## Crystals of space group Cm: volume per atom, density and formation energy

Calculations with PET-OMat-S, run in UPET, provide the volume per atom, density and formation energy of the 18 crystals of space group Cm in the table below. Unlike the other columns, the mean atomic mass comes from the formula alone, not from the calculations.

```
crystal       mean atomic mass (u)  volume per atom (Å³)  density (g/cm³)  formation energy (eV/atom)
Zr2Zn5Pd5                     86.8                  16.4              8.8                      -0.431
In2PN                         68.7                  20.8              5.5                      -0.006
Al3Ga2Sb2As3                  68.9                  26.0              4.4                      -0.303
Al5Ga3N8                      28.5                  11.0              4.3                      -1.106
Al2InN3                       35.1                  12.3              4.7                      -0.874
TiNb5C5                       52.0                  12.2              7.1                      -0.652
Si4Ge7Sn                      61.6                  23.5              4.4                       0.051
Al3In3Sb4P2                   81.2                  29.7              4.5                      -0.137
In5As2P3                      81.7                  27.7              4.9                      -0.228
Zn2TeS                        72.6                  24.5              4.9                      -0.609
AlInBSb3                      86.3                  27.6              5.2                       0.165
Al2Ga3Sb3As2                  77.8                  27.4              4.7                      -0.229
Ga3AlN4                       36.5                  11.5              5.3                      -0.751
Si5Ge4PbC2                    55.2                  19.0              4.8                       0.316
HfTi7Si8                      46.1                  15.3              5.0                      -0.767
AlGa3PN3                      38.6                  13.5              4.8                      -0.476
Al3GaIn2As6                   69.2                  25.5              4.5                      -0.355
Sc3AlInN5                     34.7                  11.3              5.1                      -1.288
```

In most cases, a crystal with a higher mean atomic mass also shows a larger volume per atom. The tendency does not hold for Zr2Zn5Pd5 and Al3Ga2Sb2As3. Although Zr2Zn5Pd5 has a higher mean atomic mass (86.8 u against 68.9 u), its volume per atom is smaller than that of Al3Ga2Sb2As3 (16.4 Å³ against 26.0 Å³). The 4 crystals that contain antimony have a mean volume per atom of 27.7 Å³, the others a mean of 17.5 Å³. Some of these crystals exist only on paper, and calculations like these cannot show whether all of them can be made.